**Mean nearest-neighbour distance and work function of films that contain tin**

PBE calculations performed in the unnamed code provide the mean nearest-neighbour distance and work function of the 15 films that contain tin collected here.

\begin{tabular}{lrrrr}
\hline
crystal & crystal structure & film & mean nearest-neighbour distance (Å) & work function (eV) \\
\hline
PtSi2SnC2(010) & Imm2 & 8.1 Å & 1.98 & 4.967 \\
SnGeSiC(11-20) & R3m & 9.4 Å & 2.07 & 4.491 \\
Ge2Sn3C(11-20) & P3m1 & 6.2 Å & 2.40 & 4.395 \\
Cd2Ni3Sn2(001) & C2/m & 9.8 Å & 2.57 & 4.258 \\
W3Si3Ge2Sn(110) & – & 14 Å, Sn at the surface & 2.61 & 4.440 \\
Al3Au4Sn(100) & – & 13 Å, Sn at the surface & 2.63 & 4.316 \\
CuSn4(110) & Ccce & 5.7 Å & 2.72 & 4.246 \\
CuAu5Sn6(10-10) & P-3m1 & 3.8 Å & 2.73 & 4.351 \\
Ga4AuPtSn4(010) & – & 12 Å, Ga at the surface & 2.74 & 3.874 \\
CuAuSn4Bi4(100) & C2 & 9.9 Å & 2.75 & 3.812 \\
AgAuPdSn(11-20) & – & 8 Å, Ag at the surface & 2.76 & 4.759 \\
CdAu3Sn2(10-10) & – & 12 Å, Cd at the surface & 2.82 & 4.004 \\
AuPdSn4Bi4(010) & – & 12 Å, Bi at the surface & 2.88 & 3.916 \\
InSn(10-10) & NiAs type & 12.0 Å & 3.06 & 3.933 \\
Ba4CdHgSn2(10-10) & R-3m & 3.5 Å & 3.37 & 2.600 \\
\hline
\end{tabular}

No crystal in the table exceeds the work function of PtSi2SnC2(010) (4.967 eV), and none falls below that of Ba4CdHgSn2(10-10) (2.600 eV). Work function and mean nearest-neighbour distance are negatively correlated in this set: crystals whose work function is larger mostly have a smaller mean nearest-neighbour distance. This does not apply to every pair. AgAuPdSn(11-20) has a larger work function than Cd2Ni3Sn2(001) (4.759 eV and 4.258 eV) and nevertheless a larger mean nearest-neighbour distance (2.76 Å and 2.57 Å). For the crystals that contain cadmium, 3 in number, the work function averages 3.621 eV. The others average 4.292 eV.